# A table of change in volume per atom and substitution energy for point defects in crystals that contain zirconium

The table below lists the change in volume per atom and substitution energy of 12 point defects in crystals that contain zirconium, all calculated with SevenNet-0 in SevenNet.

```
crystal       crystal structure                                                             defect  change in volume (%)  substitution energy (eV)
Zr3HfO8                   I-42m                                          Y-doped, cell of 24 atoms                 2.953                     1.446
ZrSn3S8                    R-3m                                         As-doped, cell of 24 atoms                 0.979                     0.974
ZrHfCN                     P3m1                                         Na-doped, cell of 36 atoms                 0.734                     3.868
ZrO2                   P4_2/nmc                                          F-doped, cell of 24 atoms                 0.638                     0.459
Ba2ZrTiO6                 Fm-3m                                          F-doped, cell of 40 atoms                 0.608                    -0.641
Zr2HfTi2NbN6               Amm2                                         Sn-doped, cell of 24 atoms                 0.577                     5.849
ZrP2O7                     Pa-3                                          N-doped, cell of 40 atoms                 0.308                     4.320
Zr3HfN4                    Pmmm                                          O-doped, cell of 32 atoms                 0.283                    -1.223
Zr5CuPb3               P6_3/mcm                                         Ni-doped, cell of 36 atoms                -0.070                    -0.394
ZrN                      I4/mmm  Hf-doped, +3% biaxial strain in the (001) plane, cell of 32 atoms                -0.173                    -0.161
Zr2As3Se                   P4mm                                          S-doped, cell of 24 atoms                -0.685                    -0.178
ZrP2S6                   P4_2/m                                          C-doped, cell of 36 atoms                -2.834                     1.876
```

The largest change in volume per atom we found belongs to Y-doped Zr3HfO8, at 2.953 %. The smallest belongs to C-doped ZrP2S6, at -2.834 %. We looked for a link between the change in volume per atom and the substitution energy, but in this table there is no clear one. On average, the change in volume per atom is 1.137 % for the 4 crystals that contain hafnium and -0.154 % for the rest.